Calculated elastic constant C11, lattice parameter c and maximum zone-centre phonon frequency without LO shift of crystals of space group P-42m

For 8 crystals of space group P-42m, the elastic constant C11, lattice parameter c and maximum zone-centre phonon frequency without LO shift were computed with PET-OMAD-S+D3(BJ) in UPET 0.3.1, and the results appear in the table.

| crystal | C11 (GPa) | c (Å) | max. phonon at Γ, no LO shift (cm⁻¹) |
|---|---|---|---|
| GaInB2N4 | 348.71 | 4.417 | 915.3 |
| ScAl2GaN4 | 244.82 | 4.529 | 708.2 |
| ScAl2InN4 | 226.53 | 4.700 | 671.6 |
| YScAl2N4 | 226.45 | 4.611 | 665.5 |
| YAl2GaN4 | 209.62 | 4.646 | 697.0 |
| Y2GaInN4 | 179.55 | 4.836 | 606.5 |
| Ga4SbAs2P | 101.19 | 5.651 | 337.1 |
| In4SbAs2P | 77.59 | 6.070 | 301.1 |

Crystals with a larger lattice parameter c mostly had a lower maximum zone-centre phonon frequency without LO shift. The tendency did not hold for ScAl2InN4 and YScAl2N4. Although ScAl2InN4 had the larger lattice parameter c, 4.700 Å against 4.611 Å, its maximum zone-centre phonon frequency without LO shift was higher (671.6 cm⁻¹ against 665.5 cm⁻¹). At one end of the range was GaInB2N4, with a maximum zone-centre phonon frequency without LO shift of 915.3 cm⁻¹. At the other was In4SbAs2P, with 301.1 cm⁻¹.